Calculations with r2SCAN in the unnamed plane-wave code were carried out for 11 crystals that contain tungsten. The table gives the resulting volume per atom, formation energy, minimum optical phonon frequency and density of states near the Fermi level.

```
crystal    structure  volume per atom (Å³)  formation energy (eV/atom)  min. optical phonon at Γ (cm⁻¹)  DOS within 0.2 eV of the Fermi level (states/eV per atom)
VW2MoC4         Pmm2                  10.1                      −0.209                              169                                                       0.39
TiWN            P3m1                  12.1                      −0.853                              164                                                       0.42
AlWO4           Cmmm                   9.9                      −2.661                              158                                                       0.16
TaWSi2Ge2     P4/mmm                  14.7                      −0.171                              130                                                       0.22
TaWSi2Ge2       P4mm                  14.7                      −0.153                              129                                                       0.22
Pt2W            Immm                  15.2                      −0.348                              110                                                       0.53
TaAl4W        P4/mmm                  15.7                      −0.033                              109                                                       0.71
TaCo6W         P-6m2                  11.4                       0.018                              107                                                       0.88
Ti3Al2WC2       P3m1                  13.6                      −0.686                               88                                                       0.35
Ta3W2           Fmmm                  17.1                      −0.027                               68                                                       0.84
NiW             Pmma                  13.0                       0.081                               51                                                       0.70
```

Crystals with a higher minimum optical phonon frequency tend to have a lower formation energy. Comparing TaWSi2Ge2 (P4mm) with Ti3Al2WC2 gives a counterexample. The minimum optical phonon frequency is higher for TaWSi2Ge2 (P4mm) (129 cm⁻¹ against 88 cm⁻¹), while the formation energy is higher (−0.153 eV/atom against −0.686 eV/atom). Of the crystals in the table, VW2MoC4 has the highest minimum optical phonon frequency (169 cm⁻¹) and NiW the lowest (51 cm⁻¹).